## Table of formation energy, density of states near the Fermi level, lattice parameter a and Fermi velocity for crystals with the half-Heusler structure

The table lists formation energy, density of states near the Fermi level, lattice parameter a and Fermi velocity for 10 crystals with the half-Heusler structure. All values were calculated with WC in GPAW.

```
crystal  formation energy (eV/atom)  DOS within 0.2 eV of the Fermi level (states/eV per atom)  a (Å)  mean Fermi velocity (×10⁵ m/s)
ZnCuN                         0.482                                                        0.2  5.059                           2.385
ZnAgN                         0.760                                                        0.2  5.403                           3.043
VNiSi                        -0.361                                                        1.3  5.437                           1.412
NbNiSi                       -0.427                                                        0.9  5.622                           3.151
TiMoSi                        0.284                                                        0.9  5.918                           2.237
TiCuMo                        1.027                                                        1.4  5.921                           1.878
InNiSn                       -0.235                                                        0.4  6.142                           9.277
InCuSn                       -0.042                                                        0.4  6.322                          11.588
MgAuSn                       -0.503                                                        0.3  6.430                          10.061
LiInSn                       -0.145                                                        0.4  6.451                          11.307
```

- Crystals with a higher Fermi velocity mostly have a larger lattice parameter a as well. The rule has exceptions.
- One exception is ZnAgN. Its Fermi velocity of 3.043 ×10⁵ m/s exceeds the 1.878 ×10⁵ m/s of TiCuMo. Its lattice parameter a, 5.403 Å, is nevertheless smaller than the 5.921 Å of TiCuMo.
- The tendency also fails for ZnCuN and VNiSi. ZnCuN has the higher Fermi velocity, with 2.385 ×10⁵ m/s compared with 1.412 ×10⁵ m/s. Its lattice parameter a of 5.059 Å is nonetheless smaller than the value of 5.437 Å for VNiSi.
- Split the table by whether the crystals contain tin. The 4 that do have a mean lattice parameter a of 6.336 Å. The others have a mean of 5.560 Å.